The table below lists elastic constant C12 and elastic constant C33 for 8 crystals that contain antimony, all calculated with MACE-MPA-0 in MACE 0.3.16.

```
crystal      structure  C12 (GPa)  C33 (GPa)
ScSb5O12          R-3m       62.3      190.6
SrHfNi2Sb2         R3m       48.0       75.3
Fe3Cu3Sb2        P-4m2       96.3      163.8
Al2Ga3SbAs4        R3m       43.6      123.0
AuSbTe2           R-3m       46.1       76.6
BaSrBiSb5       P4/mmm       38.5       52.6
HfCdSb2           P3m1       40.3       72.0
Li2BiSbO6           R3       79.5       87.8
```

The highest elastic constant C12 in the table belongs to Fe3Cu3Sb2, at 96.3 GPa, and the lowest to BaSrBiSb5, at 38.5 GPa. In most cases a higher elastic constant C33 goes along with a higher elastic constant C12. The trend breaks for Al2Ga3SbAs4 and SrHfNi2Sb2. With 123.0 GPa against 75.3 GPa, the elastic constant C33 of Al2Ga3SbAs4 is higher, while its elastic constant C12 of 43.6 GPa is lower than the 48.0 GPa of SrHfNi2Sb2. Calculations like these do not tell us whether every one of these crystals can actually be made, and some exist only on paper.